**Band gap and effective electron mass computed for crystals that contain tantalum**

Below are band gap and effective electron mass of 13 crystals that contain tantalum. All values were calculated in VASP with PBE.

```
crystal      structure  band gap (eV)  electron mass (mₑ)
ScTa2GaO8           Cm          3.519               3.258
LaYTa2O8            P2          3.946               1.795
Li3TaTe4O12         P1          3.053               1.528
TaPO5           P4/nmm          3.840               1.481
LuTaO4          I4_1md          3.365               1.054
Ta3VO10           Pmm2          1.057               1.028
TaNbAs2O10          Pm          1.322               0.914
TaNbAg2O6         C2/c          2.209               0.785
Ba2TaSbO6        Fm-3m          1.855               0.674
TaBiO4            Cmmm          1.842               0.644
NaMg2Ta3O10     P4/mmm          1.467               0.544
TaTlO4          Cmc2_1          0.793               0.356
Ba2TaAsS6          R-3          0.727               0.170
```

On the whole, the effective electron mass is larger where the band gap is larger. Ba2TaSbO6 is an exception: its band gap is larger than that of Ta3VO10 (1.855 eV against 1.057 eV), yet its effective electron mass is smaller (0.674 mₑ against 1.028 mₑ). Another exception: TaBiO4 exceeds TaNbAs2O10 in band gap (1.842 eV against 1.322 eV), while its effective electron mass of 0.644 mₑ is smaller than the 0.914 mₑ of TaNbAs2O10.